This table holds 9 crystals that contain lithium. Its columns give the density, density of states near the Fermi level and mean nearest-neighbour distance. All values came from PBE calculations in GPAW.

```
crystal             density (g/cm³)  DOS within 0.2 eV of the Fermi level (states/eV per atom)  mean nearest-neighbour distance (Å)
LiGa2Ir (Heusler)              9.90                                                       0.41                                2.642
LiGaTe2 (R-3m)                 5.52                                                       0.38                                2.894
LiAg3 (I4/mmm)                 8.02                                                       0.30                                2.884
LiAg (CsCl type)               5.92                                                       0.30                                2.755
LiGa2Au (Heusler)              8.58                                                       0.29                                2.784
LiCuPb (P6_3/mmc)              8.17                                                       0.28                                2.793
Sr2LiCBr (P4/mmm)              3.58                                                       0.22                                2.633
Li2MgSiGe2 (R3m)               3.05                                                       0.22                                2.568
SrLi2CdH6 (P4/mmm)             3.65                                                       0.09                                1.963
```

Of all the crystals, LiGaTe2 reached the largest mean nearest-neighbour distance: 2.894 Å. SrLi2CdH6 had the smallest mean nearest-neighbour distance: 1.963 Å. We saw a tendency in the table. Where the mean nearest-neighbour distance was larger, the density of states near the Fermi level was mostly higher too. The tendency failed for LiCuPb and LiGa2Ir. LiCuPb had a larger mean nearest-neighbour distance (2.793 Å against 2.642 Å). But its density of states near the Fermi level of 0.28 states/eV per atom was lower than the 0.41 states/eV per atom of LiGa2Ir. Compare LiGa2Ir with Sr2LiCBr. Their mean nearest-neighbour distance values were close, 2.642 Å and 2.633 Å. Their density of states near the Fermi level values, 0.41 states/eV per atom and 0.22 states/eV per atom, were clearly apart.